For 7 crystals of space group Pmmm that contain oxygen, mean nearest-neighbour distance, band gap and lattice parameter c were calculated with LDA using CP2K 2026.2. The results are listed below.

```
crystal	mean nearest-neighbour distance (Å)	band gap (eV)	c (Å)
SiGeSn6O16	1.9137	1.4	6.51
ZnCu3O4	2.0674	0.0	5.92
Mg3ZnO4	2.0963	2.8	5.95
MgZnCu2O4	2.0815	0.0	5.91
ZnCdO2	2.1050	0.0	5.49
Si3GeO8	1.7712	4.3	5.97
Mg2ZnCuO4	2.0818	0.0	5.96
```

In most pairs of crystals, the one with the larger lattice parameter c has the smaller mean nearest-neighbour distance. Mg3ZnO4 and MgZnCu2O4 do not fit this pattern. Lattice parameter c is larger for Mg3ZnO4 (5.95 Å against 5.91 Å), while its mean nearest-neighbour distance is larger (2.0963 Å against 2.0815 Å).